**Minimum direct gap and shear modulus in a set of crystals that contain fluorine**

We calculated the minimum direct gap and shear modulus of 6 crystals that contain fluorine with r2SCAN, using GPAW. The table shows the results. The mean atomic mass is taken from the formula, so it is not an output of the calculations.

| crystal | structure | mean atomic mass (u) | minimum direct gap (eV) | shear modulus (GPa) |
|---|---|---|---|---|
| KF | rock salt | 29 | 6.94 | 17.92 |
| CsF | CsCl type | 76 | 6.74 | 12.32 |
| RbF | rock salt | 52 | 6.46 | 11.25 |
| CsF | rock salt | 76 | 6.23 | 10.50 |
| CsF | P6_3/mmc | 76 | 5.23 | 5.02 |
| CsF | zinc blende | 76 | 5.70 | 1.92 |

The minimum direct gap and the shear modulus tend to rise together: a larger minimum direct gap usually goes with a higher shear modulus. CsF (zinc blende) goes against this tendency: its minimum direct gap is larger than that of CsF (P6_3/mmc) (5.70 eV against 5.23 eV), yet its shear modulus is lower (1.92 GPa against 5.02 GPa). The highest shear modulus belongs to KF, at 17.92 GPa, while CsF (zinc blende) has the lowest, at 1.92 GPa. The series KF 17.92 GPa, RbF 11.25 GPa, CsF (rock salt) 10.50 GPa differs in only one element, taken further down the same group each time, and the shear modulus decreases throughout.